## Volume per atom and density of states near the Fermi level of crystals of three elements

Below are the volume per atom and density of states near the Fermi level of 18 crystals of three elements. All values were calculated with PBE using VASP.

```
crystal            volume per atom (Å³)  DOS within 0.2 eV of the Fermi level (states/eV per atom)
Fe2CoNi (Pmmm)                    11.32                                                      1.002
Hf3WC4 (Pm-3m)                    11.89                                                      0.300
Nb4CN3 (Pm)                       12.02                                                      0.452
TiNi2Cu (Heusler)                 12.30                                                      0.943
FeCu3Si4 (R3)                     12.48                                                      0.445
Cu7SiGe (P3m1)                    12.53                                                      0.251
Al3CoRu2 (P-3m1)                  12.97                                                      0.695
FeBS3 (R-3c)                      13.93                                                      0.496
LiTiPt2 (Heusler)                 14.59                                                      0.681
InPt5Si (P4/mmm)                  16.28                                                      0.439
PdIrGe2 (Pmc2_1)                  16.28                                                      0.193
Lu3Ga5Ni (P-62m)                  18.52                                                      0.274
HgBiO2 (P6_3/mmc)                 20.25                                                      0.583
YCo2Pb2 (I4/mmm)                  21.27                                                      0.809
Mg2GaTl (F-43m)                   23.44                                                      0.394
InAlSb2 (R-3m)                    26.54                                                      0.608
La2IrSn4 (Amm2)                   27.26                                                      0.587
NaLaBi (I4/mmm)                   36.40                                                      0.670
```

As far as this table goes, the volume per atom and the density of states near the Fermi level look unrelated. None of the other crystals reaches the density of states near the Fermi level of Fe2CoNi, which is 1.002 states/eV per atom, and none goes below that of PdIrGe2, which is 0.193 states/eV per atom.